Calculated formation energy, Young's modulus and bulk modulus are given for 13 crystals of space group P1. The calculations were done with PET-MAD-S 1.6 in UPET. The mean atomic mass is not a result of the calculations. It follows from the formula.

| crystal | formation energy (eV/atom) | Young's modulus (GPa) | bulk modulus (GPa) | mean atomic mass (u) |
|---|---|---|---|---|
| W2MoSi5Ge | -0.2167 | 348.39 | 193 | 75.2 |
| Ga3In2AsN4 | -0.2873 | 175.86 | 133 | 57.0 |
| Zn2Si2SbAsP2 | -0.2411 | 110.86 | 71 | 55.7 |
| Al5SbAs2P2 | -0.5592 | 99.92 | 67 | 46.8 |
| Zn2Ge2SbAsP2 | -0.1888 | 98.91 | 66 | 66.8 |
| AlGa2In2As5 | -0.4431 | 85.95 | 61 | 77.1 |
| Ga2In2SbAsP2 | -0.3323 | 82.38 | 60 | 78.5 |
| Al10Sb5As4P | -0.4143 | 85.13 | 59 | 60.5 |
| Zn2Sn2SbAsP2 | -0.2122 | 84.03 | 59 | 78.4 |
| ZnBePb2As4 | -0.0989 | 78.98 | 56 | 98.6 |
| Zn2Pb2SbAsP2 | -0.0692 | 68.97 | 55 | 100.5 |
| Zn4Cd8Te4SeS7 | -0.7368 | 46.44 | 53 | 82.3 |
| HfSn3TeSe2S5 | -0.7064 | 58.01 | 41 | 81.7 |

The Young's modulus ranges from 46.44 GPa for Zn4Cd8Te4SeS7 to 348.39 GPa for W2MoSi5Ge. A tendency is seen between Young's modulus and bulk modulus. Where the Young's modulus is higher, the bulk modulus is mostly higher too. Al10Sb5As4P is an exception. Its Young's modulus is higher than that of Ga2In2SbAsP2 (85.13 GPa against 82.38 GPa). Yet its bulk modulus, 59 GPa, is lower than that of Ga2In2SbAsP2, 60 GPa. These results do not establish that all of the crystals can be made. Some exist only on paper.